## A table of effective hole mass, effective electron mass and band gap for crystals that contain sulfur

Here we have 6 crystals that contain sulfur. For each one the table gives the effective hole mass, effective electron mass and band gap. These are calculated values, from revTPSS runs in VASP. All structures had already been relaxed with HSE06. The calculations here used those structures.

```json
[
  {"crystal": "ScCuS2", "structure": "R-3m", "hole mass (mₑ)": 0.499, "electron mass (mₑ)": 0.7, "band gap (eV)": 1.3},
  {"crystal": "YCuS2", "structure": "R-3m", "hole mass (mₑ)": 0.633, "electron mass (mₑ)": 0.6, "band gap (eV)": 1.9},
  {"crystal": "MgGeS3", "structure": "R-3", "hole mass (mₑ)": 0.663, "electron mass (mₑ)": 0.5, "band gap (eV)": 1.1},
  {"crystal": "Cd4TeSeS2", "structure": "I-4", "hole mass (mₑ)": 0.248, "electron mass (mₑ)": 0.1, "band gap (eV)": 0.9},
  {"crystal": "GaCuS2", "structure": "R-3m", "hole mass (mₑ)": 0.642, "electron mass (mₑ)": 0.3, "band gap (eV)": 0.7},
  {"crystal": "AlCuS2", "structure": "R-3m", "hole mass (mₑ)": 0.748, "electron mass (mₑ)": 0.4, "band gap (eV)": 1.6}
]
```

In this set, YCuS2 has the largest band gap: 1.9 eV. GaCuS2 lies at the other end, with 0.7 eV. The effective electron mass and the band gap tend to rise together in this table. A crystal with a larger effective electron mass will most often have a larger band gap. A few may break the pattern. Here is a case that breaks the rule. ScCuS2 has an effective electron mass of 0.7 mₑ, YCuS2 one of 0.6 mₑ. So the effective electron mass is larger for ScCuS2. Its band gap is 1.3 eV, though, and that is smaller than 1.9 eV for YCuS2.